**Crystals that contain chlorine: formation energy, band gap and effective electron mass**

The table holds 15 crystals that contain chlorine. It lists their formation energy, band gap and effective electron mass. VASP 6.6.1 was used to compute these with PBEsol. The mean atomic mass does not come from the calculations. The formula fixes it. The band gaps here come from PBEsol. Such band gaps are usually smaller than measured ones.

| crystal | structure | formation energy (eV/atom) | band gap (eV) | mean atomic mass (u) | electron mass (mₑ) |
|---|---|---|---|---|---|
| NaLiCl2 | Amm2 | -1.78 | 4.86 | 25 | 0.44 |
| Li4BrCl3 | P4/mmm | -1.55 | 3.27 | 27 | 0.42 |
| Ca2PCl | R-3m | -1.70 | 1.33 | 37 | 0.45 |
| Li2CdCl4 | spinel | -1.53 | 3.59 | 38 | 0.40 |
| AlCuCl4 | P-42c | -1.20 | 2.60 | 39 | 0.40 |
| Ca2AsCl | R-3m | -1.68 | 1.21 | 48 | 0.44 |
| LiInCl2 | P4/mmm | -1.15 | 1.51 | 48 | 0.39 |
| Ba2ClF3 | Pn-3m | -3.43 | 5.97 | 61 | 0.49 |
| Cs2GeCl6 | Fm-3m | -1.49 | 2.18 | 61 | 0.62 |
| Cs4GeSnCl12 | R-3m | -1.54 | 2.33 | 64 | 0.60 |
| Lu2Cl3F3 | P-6m2 | -2.78 | 4.37 | 64 | 0.99 |
| CoAgAsCl | R3m | -0.15 | 0.47 | 69 | 0.52 |
| RbAuCl4 | P2_1/c | -0.98 | 1.43 | 71 | 1.04 |
| CsAg3Cl4 | Pm-3m | -0.55 | 1.02 | 75 | 0.28 |
| Cs2Sn2Br3Cl3 | P4mm | -1.40 | 0.71 | 85 | 0.41 |

Crystals with a higher formation energy mostly have a smaller band gap. This is a tendency, not a strict rule. AlCuCl4 and Ca2AsCl go against this tendency. AlCuCl4 has the higher formation energy, -1.20 eV/atom against -1.68 eV/atom. Yet its band gap is larger, 2.60 eV against 1.21 eV. The largest band gap belongs to Ba2ClF3, with 5.97 eV. The smallest belongs to CoAgAsCl, with 0.47 eV.